SevenNet calculations with SevenNet-l3i5 give the change in volume per atom and distance to the site's neighbours of the 7 point defects in crystals that contain germanium listed here.

<table>
<tr><th>crystal</th><th>crystal structure</th><th>defect</th><th>change in volume (%)</th><th>mean distance to neighbours (Å)</th></tr>
<tr><td>Si7Ge</td><td>R-3m</td><td>As-doped, +0.8% biaxial strain in the (0001) plane, cell of 32 atoms</td><td>-0.3</td><td>2.65</td></tr>
<tr><td>Ge</td><td>P6_3/mmc</td><td>In-doped, cell of 36 atoms</td><td>1.3</td><td>2.65</td></tr>
<tr><td>SiGe</td><td>zinc blende</td><td>12.5% Au</td><td>1.3</td><td>2.52</td></tr>
<tr><td>Ge3As4</td><td>P31c</td><td>O-doped, cell of 28 atoms</td><td>-1.2</td><td>2.02</td></tr>
<tr><td>GeS2</td><td>I-42d</td><td>12.5% Te</td><td>6.4</td><td>2.60</td></tr>
<tr><td>GeSn3O8</td><td>Cmmm</td><td>V-doped, cell of 24 atoms</td><td>-2.3</td><td>1.99</td></tr>
<tr><td>Ge3Sn</td><td>P6_3mc</td><td>4.17% Ga</td><td>-0.4</td><td>2.53</td></tr>
</table>

A larger distance to the site's neighbours tends to go with a larger change in volume per atom. An exception is As-doped Si7Ge: its distance to the site's neighbours is larger than that of SiGe with 12.5% Au (2.65 Å against 2.52 Å), yet its change in volume per atom is smaller (-0.3 % against 1.3 %). The change in volume per atom is largest for GeS2 with 12.5% Te, at 6.4 %, and smallest for V-doped GeSn3O8, at -2.3 %.